Below are 13 point defects in crystals that contain platinum with their substitution energy and distance to the site's neighbours. All values are calculated, with SevenNet-l3i5 in SevenNet.

| crystal | crystal structure | defect | substitution energy (eV) | mean distance to neighbours (Å) |
|---|---|---|---|---|
| PtRuO4 | Cmmm | N-doped, cell of 24 atoms | 2.9 | 1.95 |
| HfPtSi | Pnma | Ni-doped, cell of 24 atoms | 0.7 | 2.40 |
| Ni2PdPtSi4 | Pm | Co-doped, cell of 32 atoms | 0.3 | 2.51 |
| PdPtSi2 | Pmn2_1 | Ni-doped, cell of 32 atoms | 0.2 | 2.61 |
| Al2PtRu | Heusler | Au-doped, cell of 32 atoms | 1.6 | 2.67 |
| FePt2MoSn2 | R3m | Au-doped, cell of 24 atoms | 1.3 | 2.70 |
| TiPt3Si4 | Pm | As-doped, cell of 32 atoms | 0.1 | 2.71 |
| Al4CuPt | P4/mmm | Cd-doped, cell of 24 atoms | 0.8 | 2.77 |
| MnPt3 | Cu3Au type | Ga-doped, cell of 32 atoms | -0.1 | 2.78 |
| Nb3Pt | Pm-3n | Pd-doped, cell of 32 atoms | 0.9 | 2.92 |
| PtSn2 | fluorite | Au-doped, cell of 24 atoms | 1.0 | 2.94 |
| YPtBi | half-Heusler | Ag-doped, cell of 24 atoms | 1.4 | 2.99 |
| NaPt2 | cubic Laves | Ti-doped, cell of 24 atoms | -0.9 | 3.14 |

The substitution energy of N-doped PtRuO4, 2.9 eV, is the highest in the table, and that of Ti-doped NaPt2, -0.9 eV, is the lowest. Sorting the crystals by substitution energy does not bring their distance to the site's neighbours into any recognisable order. I consider only neutral defects, with energies given for atoms exchanged with the pure elements.